Overview of density and volume per atom in crystals of three elements

This page collects the density and volume per atom of 13 crystals of three elements, as calculated with LDA in SIESTA 5.4.2. The column for mean atomic mass is derived from the formula alone and is not a calculated result.

```
crystal   structure  density (g/cm³)  volume per atom (Å³)  mean atomic mass (u)
NaCaP         P-62m              2.4                  21.3                    31
Al2CuRu      P4/mmm              7.1                  12.8                    55
Cd6As3P        R-3m              6.4                  24.2                    93
CaMg3F8       Pm-3m              3.5                  10.5                    22
Ge3SnTe4       Pmmm              6.5                  27.0                   106
Al4CoNi      P4/mmm              4.3                  14.4                    38
AgAuPt2        P2/m             18.7                  15.5                   174
PtWTe4           Cm              9.8                  25.1                   148
RuMoGe2        P2_1              9.9                  14.4                    86
HfMoC2         R-3m             11.4                  10.9                    75
AgBiSe2        R-3m              8.5                  23.3                   119
PdSbS         P2_13              7.5                  19.2                    87
InTlS2     P6_3/mmc              6.9                  22.9                    96
```

The mean atomic mass and the volume per atom go roughly together in this table, in that a higher mean atomic mass usually comes with a larger volume per atom. This does not hold for AgAuPt2 and Cd6As3P. The mean atomic mass of AgAuPt2 is higher (174 u against 93 u), but its volume per atom of 15.5 Å³ is smaller than the 24.2 Å³ of Cd6As3P. Likewise, RuMoGe2 and NaCaP do not follow the trend. The mean atomic mass of RuMoGe2 is higher, at 86 u against 31 u for NaCaP, yet the volume per atom of RuMoGe2, 14.4 Å³, is smaller than that of NaCaP, 21.3 Å³. In this set, CaMg3F8 has the smallest volume per atom, at 10.5 Å³, and Ge3SnTe4 the largest volume per atom, at 27.0 Å³.